The table below lists the minimum direct gap and electron affinity of 16 films with (001) faces that contain oxygen, calculated with LDA in CP2K. The crystal structures were relaxed beforehand with PBE.

```json
[
  {"crystal": "GaInO3(001)", "crystal structure": "C2/m", "film": "17.9 Å", "minimum direct gap (eV)": 0.4, "electron affinity (eV)": 6.5},
  {"crystal": "Mg2ZnO3(001)", "crystal structure": "Immm", "film": "13.6 Å", "minimum direct gap (eV)": 1.2, "electron affinity (eV)": 3.3},
  {"crystal": "TiO2(001)", "crystal structure": "I4_1/amd", "film": "14.6 Å", "minimum direct gap (eV)": 1.7, "electron affinity (eV)": 5.2},
  {"crystal": "MgTiO3(001)", "crystal structure": "C2/m", "film": "17.8 Å", "minimum direct gap (eV)": 2.0, "electron affinity (eV)": 6.3},
  {"crystal": "ZrTiO4(001)", "crystal structure": "P2/c", "film": "10.3 Å", "minimum direct gap (eV)": 2.2, "electron affinity (eV)": 4.3},
  {"crystal": "MgSiO3(001)", "crystal structure": "C2/m", "film": "22.2 Å", "minimum direct gap (eV)": 2.4, "electron affinity (eV)": 4.0},
  {"crystal": "ScGaO3(001)", "crystal structure": "C2/m", "film": "5.9 Å", "minimum direct gap (eV)": 2.4, "electron affinity (eV)": 4.5},
  {"crystal": "MgTi2O5(001)", "crystal structure": "Cmcm", "film": "15.2 Å", "minimum direct gap (eV)": 2.5, "electron affinity (eV)": 4.4},
  {"crystal": "MgZnO2(001)", "crystal structure": "I4_1/amd", "film": "6.5 Å", "minimum direct gap (eV)": 2.5, "electron affinity (eV)": 3.8},
  {"crystal": "Al2O3(001)", "crystal structure": "C2/m", "film": "11.0 Å", "minimum direct gap (eV)": 2.6, "electron affinity (eV)": 4.3},
  {"crystal": "NaVO3(001)", "crystal structure": "C2/c", "film": "11.2 Å", "minimum direct gap (eV)": 2.8, "electron affinity (eV)": 4.3},
  {"crystal": "ZrO2(001)", "crystal structure": "I4_1/amd", "film": "10.8 Å", "minimum direct gap (eV)": 3.1, "electron affinity (eV)": 3.3},
  {"crystal": "PbSeO3(001)", "crystal structure": "P2_1/m", "film": "12.8 Å", "minimum direct gap (eV)": 3.1, "electron affinity (eV)": 3.0},
  {"crystal": "ScAlO3(001)", "crystal structure": "C2/m", "film": "12.8 Å", "minimum direct gap (eV)": 3.9, "electron affinity (eV)": 2.8},
  {"crystal": "La2SO6(001)", "crystal structure": "C2/c", "film": "8.1 Å", "minimum direct gap (eV)": 4.2, "electron affinity (eV)": 1.1},
  {"crystal": "Na2SO4(001)", "crystal structure": "Fddd", "film": "6.2 Å", "minimum direct gap (eV)": 4.4, "electron affinity (eV)": 2.8}
]
```

The minimum direct gap ranges from 0.4 eV for GaInO3(001) to 4.4 eV for Na2SO4(001). There is a general tendency for the electron affinity to be smaller in crystals whose minimum direct gap is larger. Comparing MgTi2O5(001) with Mg2ZnO3(001) gives a counterexample. The minimum direct gap is larger for MgTi2O5(001) (2.5 eV against 1.2 eV), while the electron affinity is larger (4.4 eV against 3.3 eV).